# Calculated band gap and ionisation energy of films with (10-10) faces

The table below lists the band gap and ionisation energy of 8 films with (10-10) faces, as I calculated them with PBE in VASP 6.6.1.

| crystal | crystal structure | film | band gap (eV) | ionisation energy (eV) |
|---|---|---|---|---|
| InAs(10-10) | wurtzite | 11.3 Å | 0.526 | 4.9 |
| Si(10-10) | P6_3/mmc | 16.7 Å, H-capped | 0.640 | 4.5 |
| HgTe(10-10) | P3_221 | 6.9 Å | 0.640 | 4.8 |
| AlGa2In3N6(10-10) | P31m | 10.1 Å | 0.819 | 5.4 |
| ZnO(10-10) | wurtzite | 14.2 Å | 0.829 | 5.8 |
| Si5PbC6(10-10) | P31m | 9.6 Å | 1.506 | 5.8 |
| SiO2(10-10) | P3_121 | 15.9 Å | 2.470 | 7.4 |
| MgO(10-10) | P6_3/mmc | 9.1 Å | 3.013 | 5.3 |

The ionisation energy ranges from 4.5 eV for Si(10-10) to 7.4 eV for SiO2(10-10). Where the band gap is larger, the ionisation energy tends to be higher too. I note MgO(10-10) and ZnO(10-10) as one departure from the rule. The band gap of MgO(10-10) (3.013 eV) is larger than that of ZnO(10-10) (0.829 eV), and still its ionisation energy, 5.3 eV, is lower than 5.8 eV. For the crystals that contain oxygen, 3 in all, the ionisation energy averages 6.2 eV, while the others average 5.1 eV.